The table below lists the band gaps of 9 crystals that contain chlorine, calculated with LDA in Elk. The crystal structures had been relaxed with PBEsol before these calculations. Mean atomic mass in the table comes from the chemical formula, not from the calculations.

| crystal | mean atomic mass (u) | band gap (eV) |
|---|---|---|
| CaCl2 (Pnnm) | 36.99 | 5.2 |
| SrCl2 (fluorite) | 52.84 | 5.0 |
| CsCl (rock salt) | 84.18 | 4.6 |
| Cs2NaLaBr4Cl2 (I4/mmm) | 81.82 | 4.2 |
| Ca3AsCl3 (Pm-3m) | 43.07 | 1.6 |
| RbBr2Cl (P4/mmm) | 70.18 | 1.5 |
| LiAuCl2 (P4/mmm) | 68.70 | 0.2 |
| CaMgAsCl (Pmm2) | 43.69 | 0.0 |
| AlSbP2Cl2 (P2/m) | 46.93 | 0.0 |

Sorting by mean atomic mass does not bring the band gaps into any recognisable pattern.